**Elastic constant C12 and electronic permittivity of crystals that contain tin**

For 14 crystals that contain tin, the elastic constant C12 and electronic permittivity given here were computed at the PBEsol level using Quantum ESPRESSO.

| crystal | C12 (GPa) | electronic relative permittivity |
|---|---|---|
| Ba2ZrSnO6 (P4/mmm) | 107.9 | 4.8 |
| SnSiO4 (F-43m) | 104.5 | 2.2 |
| Mg2SiSnN4 (I-4) | 102.2 | 5.2 |
| Si4SnC5 (P3m1) | 98.9 | 7.7 |
| Si4SnC5 (I-4) | 94.0 | 7.8 |
| SiSnC2 (P3m1) | 93.9 | 8.3 |
| GeSnO4 (I-4m2) | 83.8 | 4.2 |
| SrSnO3 (cubic perovskite) | 83.0 | 4.3 |
| Cs2SnF6 (Fm-3m) | 10.7 | 2.1 |
| Cs2SnBr4Cl2 (I4/mmm) | 4.9 | 3.4 |
| HfSnS4 (I-4) | 2.5 | 5.8 |
| SnO2 (I-42d) | 1.7 | 3.0 |
| GeSnS4 (I-4) | 0.3 | 6.1 |
| SnSiO4 (I-4) | −5.9 | 2.6 |

The electronic permittivity and the elastic constant C12 appear to be unrelated for the crystals considered here. The highest elastic constant C12 in the table belongs to Ba2ZrSnO6 (107.9 GPa), and the lowest to SnSiO4 (I-4) (−5.9 GPa).